**Table of density and mean nearest-neighbour distance for crystals of space group Amm2**

Here you find calculated density and mean nearest-neighbour distance for 15 crystals of space group Amm2. The method is PBE, and the program is CP2K 2026.2.

```
crystal      density (g/cm³)  mean nearest-neighbour distance (Å)
YScSb4                 6.492                               3.1258
NaLaHf2Te6             5.875                               2.8839
Al3InSb4               4.458                               2.7180
WSiGe                 10.767                               2.6376
HfTi3Si8               5.066                               2.5151
Ti2NbVSi8              4.493                               2.4935
Si3Ge4Sn               4.281                               2.4564
KHf2BiO6               8.195                               2.1401
PbZrO3                 7.605                               2.1250
NaTaO3                 6.763                               2.1021
Al3Ga3As2N4            4.468                               2.0416
Ca3Ti2SnO9             3.423                               1.9939
Li2NbBiO6              4.392                               1.9473
TaMnH                 12.319                               1.8918
MgV2O6                 2.662                               1.7698
```

The density does not tell you much about the mean nearest-neighbour distance here. We see no clear trend. TaMnH has the highest density in the table, with 12.319 g/cm³. MgV2O6 has the lowest density, with 2.662 g/cm³. For Al3InSb4 and Al3Ga3As2N4, the density is close: 4.458 g/cm³ versus 4.468 g/cm³. The mean nearest-neighbour distance is not close: 2.7180 Å versus 2.0416 Å.